The following data cover 6 cadmium-doped crystals that contain selenium. For each, the table gives the distance to the site's neighbours and change in volume per atom, calculated with rVV10 in the unnamed code.

| crystal | crystal structure | defect | mean distance to neighbours (Å) | change in volume (%) |
|---|---|---|---|---|
| GeSe | Pnma | Cd-doped, cell of 32 atoms | 2.70 | 0.273 |
| InSe | P6_3/mmc | Cd-doped, cell of 32 atoms | 2.72 | −0.568 |
| TiSe2 | CdI2 type | Cd-doped, cell of 27 atoms | 2.78 | 1.718 |
| GeSb2Te2Se2 | R3m | Cd-doped, cell of 28 atoms | 2.91 | −1.254 |
| BiSb5Te6Se3 | Cm | Cd-doped, cell of 30 atoms | 3.02 | −0.983 |
| Ge2Sb4Te7Se | Cm | Cd-doped, cell of 28 atoms | 3.08 | −1.038 |

Among these crystals the change in volume per atom is largest for Cd-doped TiSe2 and smallest for Cd-doped GeSb2Te2Se2, with values of 1.718 % and −1.254 %. The change in volume per atom and the distance to the site's neighbours tend to run in opposite directions here. Where the change in volume per atom is larger, the distance to the site's neighbours is mostly smaller. One exception is Cd-doped TiSe2. Its change in volume per atom is larger than that of Cd-doped GeSe (1.718 % against 0.273 %), yet its distance to the site's neighbours is larger (2.78 Å against 2.70 Å).